This table holds calculated effective electron mass and volume per atom for 8 crystals that contain lanthanum. The method was PBEsol, and the program VASP.

```
crystal,structure,electron mass (mₑ),volume per atom (Å³)
La2Y2ScAl3O12,P-4,0.714,10.9
La2Si2O7,Fd-3m,0.351,11.3
Ca2LaNbO6,Fm-3m,0.571,15.4
LaScHf2O7,C2,0.513,15.5
Ba2LaAg5S6,C2/m,0.537,22.9
LaSc3Se6,Imm2,0.549,24.9
LaTeCl,P4/nmm,0.399,27.4
La2BeAs2Te,P-6m2,0.657,32.8
```

Of all entries, La2BeAs2Te has the largest volume per atom (32.8 Å³) and La2Y2ScAl3O12 the smallest (10.9 Å³). No clear connection between the effective electron mass and the volume per atom is apparent in these data. For the 4 entries that contain oxygen, the mean volume per atom comes to 13.3 Å³. The rest of the table averages 27.0 Å³.